The following table holds calculated ionisation energy and band gap for 7 films with (11-20) faces. We run all calculations with PBEsol in CP2K 2026.2. All structures come from a prior relaxation with r2SCAN.

| crystal | crystal structure | film | ionisation energy (eV) | band gap (eV) |
|---|---|---|---|---|
| TiO2(11-20) | P6_222 | 9.5 Å | 7.247 | 2.95 |
| Cd2SeS(11-20) | R-3m | 3.9 Å | 5.282 | 1.03 |
| MgZnO2(11-20) | P3m1 | 4.9 Å | 5.750 | 2.15 |
| MgZn4S5(11-20) | R3m | 7.8 Å | 6.187 | 2.60 |
| GaInAs2(11-20) | P3m1 | 6.2 Å | 5.256 | 0.89 |
| AlGaIn3P5(11-20) | R3m | 4.0 Å | 5.675 | 1.94 |
| Al2SbAs(11-20) | P3m1 | 12.5 Å | 4.816 | 0.95 |

The band gap ranges from 0.89 eV for GaInAs2(11-20) to 2.95 eV for TiO2(11-20). The table shows a tendency for band gap and ionisation energy to rise together. Compare Al2SbAs(11-20) with GaInAs2(11-20): Al2SbAs(11-20) has the larger band gap, 0.95 eV against 0.89 eV, while its ionisation energy of 4.816 eV is lower than the 5.256 eV of GaInAs2(11-20).